We calculated the band gaps of 6 crystals of space group Imm2 that contain arsenic. The method was PBE. The program was Elk. The results are collected in the table below. Before these calculations, the structures were relaxed. The method used for that step was PBEsol. Note the mean atomic mass in the table. It depends only on the formula and is not a calculation result. The method PBE usually underestimates band gaps. That is, its band gaps are usually smaller than measured ones.

| crystal | mean atomic mass (u) | band gap (eV) |
|---|---|---|
| AlGa2As3 | 65 | 0.956 |
| AlGa2SbAs2 | 73 | 0.474 |
| Ga3SbAsP | 73 | 0.319 |
| GaIn2Sb2As | 103 | 0.000 |
| In3SbAsP | 95 | 0.000 |
| TaNbAsP | 95 | 0.000 |

A pattern appears when we sort by band gap. As the band gap becomes larger, the mean atomic mass mostly becomes lower. Some crystals may break the pattern.